Below are calculated mean nearest-neighbour distance, effective electron mass and band gap for 14 crystals that contain tellurium. The calculations used PBEsol and ran in VASP.

\begin{tabular}{lrrr}
\hline
crystal & mean nearest-neighbour distance (Å) & electron mass (mₑ) & band gap (eV) \\
\hline
Pb3Te2S (P-3m1) & 3.0953 & 0.124 & 0.456 \\
Zn5HgTe6 (P3m1) & 2.6401 & 0.055 & 0.461 \\
Zn8Te4SeS3 (I-4m2) & 2.4305 & 0.113 & 0.876 \\
Pt4Te3SeS4 (R3m) & 2.4578 & 0.345 & 0.558 \\
MnHgTe2 (Cm) & 2.7008 & 0.075 & 0.315 \\
CsLaTe2 (R-3m) & 3.3582 & 0.504 & 1.502 \\
Cs2HgTe2 (Pbam) & 3.1224 & 0.353 & 1.756 \\
ZnHgSnTe3 (Cm) & 2.7219 & 0.322 & 0.542 \\
PbPTe3 (P2\_1/c) & 2.5857 & 0.318 & 0.422 \\
Mg3ZnCdTe5 (Pm) & 2.7343 & 0.128 & 1.412 \\
Na2Te3 (Cmce) & 3.0887 & 0.180 & 0.355 \\
ZnBeTe2 (P3m1) & 2.4871 & 0.344 & 1.641 \\
Ca3SnTe4 (Pm-3m) & 3.1573 & 0.088 & 0.444 \\
ZnCd2HgTe4 (Pm) & 2.7255 & 0.035 & 0.316 \\
\hline
\end{tabular}

There is a clear trend. A larger effective electron mass tends to come with a larger band gap. A few crystals may break it. The tendency does not hold for PbPTe3 and Zn8Te4SeS3. With 0.318 mₑ against 0.113 mₑ, PbPTe3 has the larger effective electron mass, but with 0.422 eV against 0.876 eV, its band gap is smaller. The band gap ranges from 0.315 eV for MnHgTe2 up to 1.756 eV for Cs2HgTe2.